Calculated values of volume per atom and lattice parameter c are given below for 7 crystals of space group Cmmm that contain nickel. All were obtained with optB88-vdW in VASP.

```
crystal,volume per atom (Å³),c (Å)
In3Ni2Au,19.3,4.463
In3Ni2Ag,19.3,4.438
LaNiPt4,18.1,4.372
In3Ni2Cu,18.0,4.428
In3CoNi2,17.5,4.322
LaNi2Pt3,17.3,4.262
LaNi4Pt,15.2,4.039
```

The lattice parameter c and the volume per atom tend to rise together, with a larger lattice parameter c usually accompanied by a larger volume per atom. One departure from this is found for In3Ni2Cu compared with LaNiPt4. The lattice parameter c is larger for In3Ni2Cu (4.428 Å against 4.372 Å), but the volume per atom is smaller (18.0 Å³ against 18.1 Å³). Among the 4 crystals that contain indium, the lattice parameter c averages 4.413 Å, against 4.224 Å among the others. The series In3Ni2Cu 4.428 Å, In3Ni2Ag 4.438 Å, In3Ni2Au 4.463 Å, in which one element is exchanged down its group, shows the lattice parameter c rising at each step.